So far, 10 crystals that contain lanthanum have been calculated with PET-OMat-S in UPET 0.3.1, and their shear modulus, Poisson's ratio and longitudinal speed of sound are listed in the table.

| crystal | structure | shear modulus (GPa) | Poisson's ratio | longitudinal speed of sound (km/s) |
|---|---|---|---|---|
| LaFeAs2O6 | R3m | 16 | 0.3881 | 4.613 |
| LaClO | P4/nmm | 32 | 0.2975 | 4.550 |
| La3LuS4 | Pm-3m | 29 | 0.3374 | 4.381 |
| LiLaCdP2 | Pmmm | 32 | 0.2640 | 4.376 |
| LaFePdGe2 | F222 | 39 | 0.3002 | 4.185 |
| La3InC | Pm-3m | 35 | 0.2288 | 3.994 |
| LaGa2Co | Cmcm | 19 | 0.3848 | 3.830 |
| La2Ni2Sn | P4/mbm | 21 | 0.3594 | 3.539 |
| ThLa2Cd3Ir3 | Amm2 | 30 | 0.3569 | 3.462 |
| La3ZnTl2 | P-3m1 | 12 | 0.3734 | 2.672 |

Where the Poisson's ratio is higher, the shear modulus is usually lower. For LaFePdGe2 and LiLaCdP2, things go the other way: LaFePdGe2 leads in Poisson's ratio with 0.3002 against 0.2640, but its shear modulus is higher, at 39 GPa compared with 32 GPa. Ranked by shear modulus, LaFePdGe2 stands at the top with 39 GPa and La3ZnTl2 at the bottom with 12 GPa. Whether each of these crystals can actually be made is not shown by such calculations. Some of them exist only on paper.